# The outward shift of the neighbours and maximum shift of a host atom of point defects in crystals that contain antimony from calculation

We calculated the outward shift of the neighbours and maximum shift of a host atom of 21 point defects in crystals that contain antimony with MACE-MPA-0 in MACE. The table collects the results.

```
crystal       crystal structure                                                                        defect  mean outward shift of neighbours (Å)  max. shift of a host atom (Å)
AlGaInSb3                  Imm2                                                  In vacancy, cell of 29 atoms                                -0.384                           0.42
RuSb2                      Pnnm  Sb-on-Ru antisite, −2.4% biaxial strain in the (001) plane, cell of 24 atoms                                 0.232                           0.28
Ga3In2Sb2As3                R3m                                    As vacancy (site 3 of 3), cell of 29 atoms                                -0.521                           1.21
AlGaSbAs                    R3m                                           Al-on-As antisite, cell of 28 atoms                                 0.049                           0.07
GaIn5Sb2P4                 C222                                            Sb-on-P antisite, cell of 24 atoms                                 0.187                           0.21
AlIn3SbAs3                  R3m                             Sb-on-As antisite (site 3 of 3), cell of 32 atoms                                 0.120                           0.13
GaInSbP                     R3m                    Ga-on-In antisite (next to 1 P and 3 Sb), cell of 32 atoms                                -0.136                           0.14
GaAlSb2                   P-4m2                                           Al-on-Ga antisite, cell of 32 atoms                                 0.001                           0.01
Bi2Sb2Te5Se                   –                             Te vacancy (site 3 of 5), sheet, cell of 19 atoms                                -0.089                           0.25
GaIn3Sb2As2                 R3m                          In vacancy (next to 3 As and 1 Sb), cell of 31 atoms                                -0.284                           0.39
GaSb                zinc blende                                           Ga-on-Sb antisite, cell of 32 atoms                                -0.152                           0.15
Al3In2Sb5                   R3m                             In-on-Al antisite (site 1 of 3), cell of 30 atoms                                 0.128                           0.16
Al3GaSb4                     Cm                             Sb-on-Al antisite (site 3 of 3), cell of 32 atoms                                 0.203                           0.21
AlGaIn2SbAs3                 Pm                                           In-on-Sb antisite, cell of 32 atoms                                -0.025                           0.24
Al2SbAs                    P3m1                                                  Sb vacancy, cell of 35 atoms                                -0.335                           0.64
TaNb3Sb4                   Pmm2                                                  Ta vacancy, cell of 31 atoms                                -0.137                           0.16
AlGa7Sb2P6                   Pm                   Ga-on-Sb antisite (next to 2 Al and 2 Ga), cell of 32 atoms                                -0.153                           0.18
SbAs                        R3m                                                  Sb vacancy, cell of 31 atoms                                 0.246                           0.25
Cu3SbSe4                  I-42m                             Sb-on-Cu antisite (site 1 of 2), cell of 32 atoms                                 0.305                           0.36
Y8SbAs3Te4                 R-3m                                    Te vacancy (site 1 of 2), cell of 31 atoms                                -0.120                           0.14
Ga3In2Sb2P3                 R3m                             Sb-on-Ga antisite (next to 4 P), cell of 30 atoms                                 0.216                           0.25
```

For these crystals, outward shift of the neighbours and maximum shift of a host atom are not clearly related. The As vacancy in Ga3In2Sb2As3 has the largest maximum shift of a host atom in the table (1.21 Å), and the Al-on-Ga antisite in GaAlSb2 has the smallest maximum shift of a host atom (0.01 Å).